**Data set: mean nearest-neighbour distance and surface energy of films that contain oxygen**

We calculate the mean nearest-neighbour distance and surface energy of 6 films that contain oxygen with MACE-MPA-0, running MACE 0.3.16, and collect the results in this table.

```
crystal       crystal structure    film  mean nearest-neighbour distance (Å)  surface energy (J/m²)
GeO2(001)                  Pa-3   9.5 Å                                1.818                  1.018
NbGaO4(001)                P2/c  12.4 Å                                1.928                  0.980
La2CuO4(100)             I4/mmm   5.9 Å                                2.156                  0.955
Rh2O3(0001)                R-3c   9.4 Å                                1.970                  0.798
CdO(110)            zinc blende   9.0 Å                                2.180                  0.716
LaNbO4(001)              I4_1/a   5.8 Å                                1.971                  0.651
```

CdO(110) has the largest mean nearest-neighbour distance in the table, at 2.180 Å, and GeO2(001) has the smallest, at 1.818 Å. The mean nearest-neighbour distance and the surface energy tend to move in opposite directions: a larger mean nearest-neighbour distance usually comes with a lower surface energy. The tendency does not hold for La2CuO4(100) and Rh2O3(0001). Although La2CuO4(100) has a larger mean nearest-neighbour distance (2.156 Å, against 1.970 Å for Rh2O3(0001)), its surface energy of 0.955 J/m² is higher than the 0.798 J/m² of Rh2O3(0001).